## Effective electron mass and density across crystals that contain zirconium

Below are 7 crystals that contain zirconium with their effective electron mass and density, calculated with LAK using VASP 6.6.1. A calculation like this says nothing about whether each crystal can be made. A few of them are known only on paper.

```
crystal             electron mass (mₑ)  density (g/cm³)
Zr2SiGeO8 (Imm2)                   0.6             5.22
ZrHf3O8 (C2/m)                     0.9             8.19
SrZrAl2O6 (R32)                    1.5             5.24
BaSrZr2O6 (P4/mmm)                 0.5             5.61
NaLaZr2O6 (P4/mmm)                 0.6             5.14
SrZrO3 (R3m)                       0.7             5.15
ZrTiO4 (P2_1/c)                    1.1             4.74
```

Sorting by effective electron mass leaves the density scattered without a visible pattern. The range of effective electron mass runs from 0.5 mₑ for BaSrZr2O6 up to 1.5 mₑ for SrZrAl2O6.